**Surface energy, work function and mean nearest-neighbour distance across films with (101) faces**

The table below lists the surface energy, work function and mean nearest-neighbour distance of 6 films with (101) faces. All values were calculated with PBE in VASP 6.6.1.

```
crystal        crystal structure   film  surface energy (J/m²)  work function (eV)  mean nearest-neighbour distance (Å)
Ta2Co(101)                I4/mcm  5.8 Å                   2.80                4.21                                2.521
YCo2B2(101)               I4/mmm  6.6 Å                   2.42                4.80                                2.107
TaSi2(101)                I4/mmm  9.1 Å                   2.07                4.79                                2.605
Zr2Ni(101)                I4/mcm  4.1 Å                   1.70                3.56                                2.521
BaCr2As2(101)             I4/mmm  3.9 Å                   0.82                3.88                                2.610
CoSn2(101)                I4/mcm  6.2 Å                   0.73                4.23                                2.611
```

In general, the surface energy falls as the mean nearest-neighbour distance rises, though not in every case. The tendency does not hold for Ta2Co(101) and YCo2B2(101): Ta2Co(101) has the larger mean nearest-neighbour distance, 2.521 Å against 2.107 Å, but a higher surface energy, 2.80 J/m² against 2.42 J/m². The surface energy ranges from 0.73 J/m² for CoSn2(101) to 2.80 J/m² for Ta2Co(101). TaSi2(101) and BaCr2As2(101) have nearly the same mean nearest-neighbour distance, at 2.605 Å and 2.610 Å. Their surface energies, however, differ clearly: 2.07 J/m² and 0.82 J/m².